Crystals of space group P-6m2: mean nearest-neighbour distance and density of states near the Fermi level

We calculated mean nearest-neighbour distance and density of states near the Fermi level for 12 crystals of space group P-6m2. The method was PW91. The program was VASP. The results are listed below.

| crystal | mean nearest-neighbour distance (Å) | DOS within 0.2 eV of the Fermi level (states/eV per atom) |
|---|---|---|
| MgCo4Ge | 2.402 | 1.64 |
| Zr2HfTaN4 | 2.251 | 0.37 |
| MgAu4Ge | 2.746 | 0.35 |
| Ni4SiGe | 2.357 | 0.60 |
| Zr2TaSbN4 | 2.262 | 0.40 |
| HfTiN2 | 2.192 | 0.28 |
| HfRuN2 | 2.227 | 0.72 |
| ZrHfN2 | 2.280 | 0.27 |
| MgAg4Ge | 2.742 | 0.29 |
| HfTiWC | 2.385 | 0.98 |
| Zr2TaNbN4 | 2.241 | 0.41 |
| KAgMo2C2 | 2.326 | 0.61 |

Sorting by mean nearest-neighbour distance gives no clear order in density of states near the Fermi level. MgCo4Ge and HfTiWC are close in mean nearest-neighbour distance (2.402 Å and 2.385 Å). They are far apart in density of states near the Fermi level (1.64 states/eV per atom and 0.98 states/eV per atom).